## Calculated lattice parameter a and elastic constant C12 of crystals of space group F-43m that contain oxygen

This table gives calculated values, not measured ones: the lattice parameter a and elastic constant C12 of 17 crystals of space group F-43m that contain oxygen, obtained with MACE-MPA-0 in MACE.

| crystal | a (Å) | C12 (GPa) |
|---|---|---|
| BaSrTiNbO6 | 8.1184 | 99 |
| MgZnAl4O8 | 8.1687 | 150 |
| BaNaNbSnO6 | 8.1922 | 80 |
| KBaNbSnO6 | 8.2390 | 74 |
| BaSrHfTaO6 | 8.2728 | 87 |
| MgAl4CdO8 | 8.3216 | 148 |
| Mg4TiSiO8 | 8.3292 | 108 |
| CaMgAl4O8 | 8.3520 | 145 |
| MgCr4O8 | 8.3600 | 86 |
| MgAl4HgO8 | 8.3958 | 140 |
| HfGeO4 | 8.4966 | 86 |
| NaLiTi4O8 | 8.5930 | 111 |
| MgGa4CdO8 | 8.5973 | 132 |
| ZnCuRh4O8 | 8.6342 | 140 |
| MgTi4CdO8 | 8.6843 | 137 |
| LiTi4TlO8 | 8.8182 | 100 |
| RbLiTi4O8 | 8.8750 | 124 |

The lattice parameter a ranges from 8.1184 Å for BaSrTiNbO6 to 8.8750 Å for RbLiTi4O8. The elastic constant C12 does not follow the lattice parameter a in any clear way here. The lattice parameter a hardly separates MgZnAl4O8 (8.1687 Å) from BaNaNbSnO6 (8.1922 Å), while the elastic constant C12 does: 150 GPa against 80 GPa.